In this example we look at 18 point defects in crystals that contain niobium. For each of them the table gives the substitution energy, density of states near the Fermi level and distance to the site's neighbours, all calculated with PBEsol using the unnamed plane-wave code.

| crystal | crystal structure | defect | substitution energy (eV) | DOS within 0.4 eV of the Fermi level (states/eV per atom) | mean distance to neighbours (Å) |
|---|---|---|---|---|---|
| NbSi4C5 | Imm2 | B-doped, cell of 50 atoms | 0.96 | 0.205 | 1.9557 |
| Ba2Nb5O9 | P4/mmm | N-doped, cell of 32 atoms | 2.53 | 0.230 | 2.0434 |
| TaNb4N5 | P-6m2 | W-doped, cell of 40 atoms | 1.43 | 0.096 | 2.1849 |
| Zr2NbC2N | P-3m1 | Mo-doped, cell of 24 atoms | 1.26 | 0.271 | 2.2418 |
| Hf2Ti2NbN5 | R3m | Sb-doped, cell of 40 atoms | 6.14 | 0.377 | 2.2639 |
| TaNbC2 | Cm | Zr-doped, cell of 24 atoms | -0.72 | 0.329 | 2.2735 |
| Nb4O5 | P4_2/nmc | F-doped, cell of 36 atoms | 0.13 | 0.279 | 2.2828 |
| Ta3NbC4 | Cmmm | Pb-doped, cell of 32 atoms | 7.98 | 0.332 | 2.3229 |
| Ta4NbC4 | I4/m | S-doped, cell of 36 atoms | 1.45 | 0.355 | 2.3943 |
| Nb3Se4 | P6_3/m | P-doped, cell of 42 atoms | -0.17 | 0.421 | 2.5710 |
| NbWSi3Ge | Pm | Ga-doped, cell of 24 atoms | 0.70 | 0.285 | 2.6994 |
| NbAl2Ni | I-4m2 | Si-doped, cell of 36 atoms | -0.37 | 0.812 | 2.7119 |
| NbCuPd6 | P4/mmm | Co-doped, cell of 32 atoms | 0.70 | 0.790 | 2.7180 |
| TiNbAl6 | C2/m | Ga-doped, cell of 24 atoms | -0.02 | 0.319 | 2.8078 |
| Nb3In | Pm-3n | Ge-doped, cell of 32 atoms | -1.28 | 1.250 | 2.8461 |
| NbIr | P4/mmm | Hf-doped, cell of 32 atoms | -0.48 | 0.822 | 2.8483 |
| Nb3Pt | Pm-3n | Hf-doped, cell of 32 atoms | -0.38 | 1.057 | 3.0037 |
| Nb3Au2 | I4/mmm | Ag-doped, cell of 25 atoms | 0.63 | 0.649 | 3.0103 |

The density of states near the Fermi level and the distance to the site's neighbours generally go up together here: where the density of states near the Fermi level is higher, the distance to the site's neighbours is usually larger too. Not every pair follows the trend, however. Sb-doped Hf2Ti2NbN5 has a higher density of states near the Fermi level than Ga-doped NbWSi3Ge, with 0.377 states/eV per atom compared with 0.285 states/eV per atom, but its distance to the site's neighbours of 2.2639 Å is smaller than the 2.6994 Å of Ga-doped NbWSi3Ge. The mean density of states near the Fermi level is 0.248 states/eV per atom for the 3 crystals that contain nitrogen and 0.542 states/eV per atom for the crystals that remain.

We treat every defect as neutral, and the energies assume that atoms are exchanged with the pure elements.